This table brings together the volume per atom and density of 13 crystals that contain lead. The numbers come from calculations with LDA in VASP. The column with the mean atomic mass needs no calculation, since it follows from the chemical formula.

```
crystal       structure  volume per atom (Å³)  density (g/cm³)  mean atomic mass (u)
SiSnPb2O8          Immm                  11.8            8.052                  57.4
ZrAlPb2            Pmma                  22.9            9.640                 133.2
Ru3PbO8            Cmmm                  11.0            8.005                  53.2
WPb3O6            Fm-3m                  15.3            9.791                  90.1
BaPb3              R-3m                  31.3           10.061                 189.7
Pb2SeS             C2/c                  26.3            8.279                 131.4
Si5GePb2           Cmm2                  24.4            5.337                  78.4
BePbTeS             R3m                  21.9            7.114                  94.0
Cr2WMoPb4O12     I4/mmm                  11.8            9.894                  70.2
Pb3AsPO8            R3m                  13.4            8.163                  65.8
Mg3Ag4Pt4Pb        Pmm2                  17.7           11.663                 124.3
Mg2PbO4          spinel                  11.6            6.559                  45.7
VInPb2O6           Amm2                  13.6            8.239                  67.6
```

The largest volume per atom belongs to BaPb3 and the smallest volume per atom to Ru3PbO8, with 31.3 Å³ and 11.0 Å³ respectively. Sorting the table by mean atomic mass shows that the volume per atom mostly increases along with it, in the sense that a higher mean atomic mass tends to go with a larger volume per atom.

Compare Mg3Ag4Pt4Pb with Si5GePb2: the mean atomic mass is higher for Mg3Ag4Pt4Pb (124.3 u against 78.4 u), while the volume per atom is smaller (17.7 Å³ against 24.4 Å³). Splitting the table helps here: crystals that contain oxygen (7 of them) average 12.6 Å³ in volume per atom, the remaining ones 24.1 Å³.